This table lists the defect formation energy and gap between filled and empty levels of 11 selenium vacancies in crystals that contain selenium, which I calculated with PBE+D3(BJ) in GPAW.

| crystal | crystal structure | defect | defect formation energy (eV) | gap between filled and empty levels (eV) |
|---|---|---|---|---|
| HfSe2 | CdI2 type | Se vacancy, +1.5% biaxial strain in the (0001) plane, cell of 26 atoms | 1.546 | 0.00 |
| SnSe2 | CdI2 type | Se vacancy, cell of 26 atoms | 0.712 | 0.00 |
| Mo4TeSe7 | P3m1 | Se vacancy (site 3 of 7), cell of 47 atoms | 3.281 | 0.03 |
| Sn2SeS3 | P3m1 | Se vacancy, cell of 23 atoms | 1.463 | 0.15 |
| Mo4TeSe4S3 | Cm | Se vacancy (site 4 of 4), cell of 23 atoms | 3.127 | 0.07 |
| Ga2TeSe | P3m1 | Se vacancy (site 3 of 4), cell of 47 atoms | 3.111 | 0.19 |
| WSeS | P3m1 | Se vacancy (site 4 of 4), cell of 35 atoms | 2.829 | 0.69 |
| HfSnSe2S2 | P3m1 | Se vacancy (next to 3 Sn), −3.6% biaxial strain in the (0001) plane, cell of 23 atoms | 1.246 | 0.19 |
| Mo2TeSe2S | P3m1 | Se vacancy (site 1 of 2), +1.6% biaxial strain in the (0001) plane, cell of 23 atoms | 3.310 | 0.02 |
| BiSe | P-3m1 | Se vacancy (site 3 of 3), cell of 35 atoms | 1.165 | 0.00 |
| Mo2SeS3 | P-3m1 | Se vacancy, cell of 35 atoms | 2.664 | 0.18 |

- The gap between filled and empty levels and the defect formation energy appear unrelated in this set of crystals.
- I find the highest defect formation energy for the Se vacancy in Mo2TeSe2S (3.310 eV) and the lowest defect formation energy for the Se vacancy in SnSe2 (0.712 eV).
- The 4 crystals that contain tellurium have a mean defect formation energy of 3.207 eV, the others one of 1.661 eV.

I treat every defect as neutral, and the energies are given for exchange of atoms with the pure elements.